This table holds the distance to the site's neighbours and change in volume per atom for 10 point defects in crystals that contain phosphorus. None of it is measured: the numbers were computed with PBE, using the unnamed code.

```
crystal    crystal structure                                             defect  mean distance to neighbours (Å)  change in volume (%)
In4As3P                 Cmm2                                           16.7% Sn                           2.8113                 3.006
GaP              zinc blende                                           12.5% Mg                           2.4640                 2.149
AlInP2                   R3m                                           3.12% Te                           2.7090                 1.227
InTlP2                    Cm  12.5% Ge, −2% biaxial strain in the (11-20) plane                           2.6195                 1.038
In4AsP3                P-43m                         Ge-doped, cell of 32 atoms                           2.6277                 0.808
TaNbP2                  Imm2                                           6.25% As                           2.5898                 0.632
Ta4As3P                   C2                         Ge-doped, cell of 32 atoms                           2.6295                 0.123
AlGa2AsP2               P3m1                         Si-doped, cell of 24 atoms                           2.4208                −0.244
AlGa7P6N2                R3m                                           4.76% Zn                           2.0316                −0.439
InB3Sb2P2                R3m                         Mg-doped, cell of 32 atoms                           2.4090                −1.331
```

Of all the entries, In4As3P with 16.7% Sn has the largest distance to the site's neighbours, at 2.8113 Å, and AlGa7P6N2 with 4.76% Zn has the smallest, at 2.0316 Å. There is a rough trend in the table: a larger distance to the site's neighbours mostly comes with a larger change in volume per atom. For Ge-doped Ta4As3P and GaP with 12.5% Mg the rule breaks down. The distance to the site's neighbours is 2.6295 Å for Ge-doped Ta4As3P and 2.4640 Å for GaP with 12.5% Mg, while the change in volume per atom is 0.123 % for Ge-doped Ta4As3P and 2.149 % for GaP with 12.5% Mg, so the change in volume per atom of Ge-doped Ta4As3P is smaller. The 3 crystals that contain gallium have a mean distance to the site's neighbours of 2.3055 Å. The others average 2.6280 Å.